The minimum direct gap and volume per atom given here for 6 crystals that contain copper are results of r2SCAN0 calculations carried out with the unnamed plane-wave code. Mean atomic masses are taken from the chemical formula and are not results of the calculations.

\begin{tabular}{lrrrr}
\hline
crystal & structure & minimum direct gap (eV) & mean atomic mass (u) & volume per atom (Å³) \\
\hline
ZnCu2SnSe3S & Cm & 1.745 & 72.5 & 22.191 \\
Ga3CuAs2Se2 & P-4m2 & 1.947 & 72.6 & 22.085 \\
ZnCuAgSnS4 & I-4 & 2.180 & 60.5 & 21.317 \\
TiZnCuAgS4 & I-4 & 2.978 & 51.6 & 20.343 \\
ZnCuAgGeS4 & I-4 & 2.617 & 54.7 & 19.975 \\
ZnCuAgSiS4 & I-4 & 3.416 & 49.1 & 19.374 \\
\hline
\end{tabular}

A tendency is seen for the minimum direct gap to be smaller in crystals whose volume per atom is larger. This does not hold for TiZnCuAgS4 and ZnCuAgGeS4. The volume per atom of TiZnCuAgS4 is larger, 20.343 Å³ against 19.975 Å³, while its minimum direct gap is larger, 2.978 eV against 2.617 eV. A minimum direct gap of 3.416 eV is calculated for ZnCuAgSiS4, the largest value in the table. The smallest, 1.745 eV, belongs to ZnCu2SnSe3S. In the series ZnCuAgSiS4 3.416 eV, ZnCuAgGeS4 2.617 eV, ZnCuAgSnS4 2.180 eV, one element moves down its group at each step, and the minimum direct gap falls each time.